## Calculated Fermi velocity and density of states near the Fermi level for crystals of space group P6/mmm

Below you will find Fermi velocity and density of states near the Fermi level of 6 crystals of space group P6/mmm. The numbers come from HSE06 calculations run in VASP. The geometries were taken as relaxed with r2SCAN, a different method from the one used for these results. Keep in mind that the mean atomic mass is taken from the formula rather than calculated.

| crystal | mean atomic mass (u) | mean Fermi velocity (×10⁵ m/s) | DOS within 0.2 eV of the Fermi level (states/eV per atom) |
|---|---|---|---|
| HfBe2 | 65.5 | 6.801 | 0.397 |
| ScAl2 | 33.0 | 7.301 | 0.295 |
| ScGa2 | 61.5 | 7.881 | 0.289 |
| ScB2 | 22.2 | 8.013 | 0.215 |
| NbAu2 | 162.3 | 8.591 | 0.215 |
| NbB2 | 38.2 | 10.040 | 0.282 |

Sorting by density of states near the Fermi level mostly sorts by Fermi velocity in reverse: crystals with a higher density of states near the Fermi level generally show a lower Fermi velocity. The trend breaks for NbB2 and ScB2. With 0.282 states/eV per atom against 0.215 states/eV per atom, the density of states near the Fermi level of NbB2 is higher, while its Fermi velocity of 10.040 ×10⁵ m/s is higher than the 8.013 ×10⁵ m/s of ScB2. The density of states near the Fermi level changes direction along ScB2 0.215 states/eV per atom, ScAl2 0.295 states/eV per atom, ScGa2 0.289 states/eV per atom, even though only one element moves down its group.